**Computed density, mean nearest-neighbour distance and longitudinal speed of sound of crystals that contain ruthenium**

The table below covers 13 crystals that contain ruthenium. Its columns give the density, mean nearest-neighbour distance and longitudinal speed of sound. None of these values was measured. They come from MACE-MPA-0 calculations in MACE.

| crystal | structure | density (g/cm³) | mean nearest-neighbour distance (Å) | longitudinal speed of sound (km/s) |
|---|---|---|---|---|
| Na4IrRuO6 | C2 | 5.6 | 2.1373 | 5.1 |
| Nb3RuO8 | Immm | 5.9 | 2.0237 | 7.4 |
| La2AlRuO6 | R-3 | 7.0 | 2.0346 | 5.9 |
| BaCuRuAs2 | I-4m2 | 7.0 | 2.6487 | 3.7 |
| RuAsP | Pmn2_1 | 7.2 | 2.3599 | 6.8 |
| IrRu3O8 | Immm | 7.8 | 1.9790 | 6.6 |
| Co2NiRuGe4 | Pm | 8.5 | 2.3905 | 5.2 |
| IrRuO4 | I4_1md | 9.0 | 1.9794 | 6.3 |
| Cr4FeRu3N2 | I4/mmm | 9.0 | 2.0428 | 6.7 |
| TaRuO4 | P2_1/c | 9.1 | 2.0323 | 6.4 |
| In3Ru2Pb | Pmna | 9.3 | 2.7930 | 3.9 |
| TaNbRu2 | Pmmm | 12.3 | 2.7589 | 4.9 |
| HfRu | CsCl type | 13.6 | 2.8095 | 4.8 |

Crystals with a larger mean nearest-neighbour distance tend to have a lower longitudinal speed of sound. RuAsP and IrRuO4 break the pattern. RuAsP has the larger mean nearest-neighbour distance, at 2.3599 Å against 1.9794 Å. Its longitudinal speed of sound, 6.8 km/s, is higher than the 6.3 km/s of IrRuO4.

The 6 crystals that contain oxygen have a mean longitudinal speed of sound of 6.3 km/s. For the others the mean is 5.1 km/s. Of all crystals here, Nb3RuO8 has the highest longitudinal speed of sound: 7.4 km/s. BaCuRuAs2 has the lowest longitudinal speed of sound: 3.7 km/s. A similar mean nearest-neighbour distance does not mean a similar longitudinal speed of sound. Nb3RuO8 and La2AlRuO6 show this: 2.0237 Å and 2.0346 Å for the mean nearest-neighbour distance, but 7.4 km/s and 5.9 km/s for the longitudinal speed of sound.